**Band gap and ionisation energy calculated for films that contain silicon**

Calculated values of the band gap and ionisation energy are reported for 6 films that contain silicon. All calculations were performed with VASP at the PBE+D4 level. The crystal structures had been relaxed beforehand with PBEsol.

| crystal | crystal structure | film | band gap (eV) | ionisation energy (eV) |
|---|---|---|---|---|
| Si2N2O(110) | Cmc2_1 | 18.8 Å | 3.8 | 6.705 |
| SiO2(0001) | P3_221 | 7.3 Å | 3.6 | 8.484 |
| SiC(10-10) | wurtzite | 10.7 Å, H-capped | 2.7 | 4.967 |
| CaAl2Si2(11-20) | P-3m1 | 4.1 Å | 0.7 | 4.381 |
| SrAl2Si2(11-20) | P-3m1 | 4.2 Å | 0.7 | 4.069 |
| SrCaSi(010) | Pnma | 9.8 Å | 0.3 | 2.865 |

The band gaps range from 0.3 eV for SrCaSi(010) to 3.8 eV for Si2N2O(110). Crystals with a larger band gap tend to show a higher ionisation energy as well. One counterexample is found in Si2N2O(110), whose band gap is larger than that of SiO2(0001) (3.8 eV against 3.6 eV) while its ionisation energy is lower (6.705 eV against 8.484 eV).